Each row of the table is one of 9 crystals of three elements, and the columns give the Young's modulus, longitudinal speed of sound and transverse speed of sound. These values were obtained by calculation with MACE-MPA-0 in MACE.

```
crystal,structure,Young's modulus (GPa),longitudinal speed of sound (km/s),transverse speed of sound (km/s)
Lu2CdS4,spinel,58.86,4.1,1.959
LuZrN2,R-3m,387.01,6.7,4.083
ScGaO3,C2/c,112.75,6.4,3.201
Co2AuSn,P4/mmm,121.59,4.0,1.922
Mg3CdCu8,P-4m2,102.68,4.6,2.449
PtIrSi2,P2_1/m,238.73,5.2,2.714
Na7LiSe4,P-43m,39.63,4.4,2.459
PdRh2O4,spinel,41.12,5.0,1.385
GaBP2,P-4m2,128.42,6.6,3.638
```

Sort the rows by transverse speed of sound and the Young's modulus mostly climbs along with it, so a higher transverse speed of sound usually means a higher Young's modulus. The trend breaks for Na7LiSe4 and Co2AuSn: Na7LiSe4 has a higher transverse speed of sound (2.459 km/s, against 1.922 km/s for Co2AuSn), but the Young's modulus of Na7LiSe4 is lower, at 39.63 GPa against 121.59 GPa. The highest Young's modulus belongs to LuZrN2 (387.01 GPa), the lowest to Na7LiSe4 (39.63 GPa).